The table below lists the volume per atom, Poisson's ratio, bulk modulus and Debye temperature of 9 crystals of space group Cmmm that contain nitrogen, all calculated with PBEsol in Quantum ESPRESSO.

| crystal | volume per atom (Å³) | Poisson's ratio | bulk modulus (GPa) | elastic Debye temperature (K) |
|---|---|---|---|---|
| Y3InN4 | 13.920 | 0.24 | 169 | 550.17 |
| Sc3InN4 | 11.508 | 0.23 | 204 | 728.06 |
| Sc2AlInN4 | 10.818 | 0.22 | 209 | 762.60 |
| YAl3N4 | 9.931 | 0.23 | 221 | 859.35 |
| YAlIn2N4 | 11.879 | 0.27 | 189 | 555.66 |
| YSc2InN4 | 12.331 | 0.24 | 191 | 642.73 |
| ScAlIn2N4 | 11.218 | 0.26 | 203 | 621.25 |
| Y3GaN4 | 13.333 | 0.27 | 164 | 538.76 |
| Sc3AlN4 | 10.493 | 0.21 | 220 | 917.40 |

There is a general tendency for the bulk modulus to decrease as the volume per atom increases, with some departures from it. A case that does not fit is the comparison of Y3InN4 (volume per atom 13.920 Å³, bulk modulus 169 GPa) with Y3GaN4 (volume per atom 13.333 Å³, bulk modulus 164 GPa), where the larger volume per atom is accompanied by a higher bulk modulus.

The largest volume per atom in the table belongs to Y3InN4 (13.920 Å³), and the smallest to YAl3N4 (9.931 Å³). Of the crystals in the table, 5 contain aluminium. Their mean volume per atom is 10.868 Å³, while that of the rest is 12.773 Å³.

It should be kept in mind that these calculations do not establish whether each crystal can be made. Some of the crystals exist only on paper.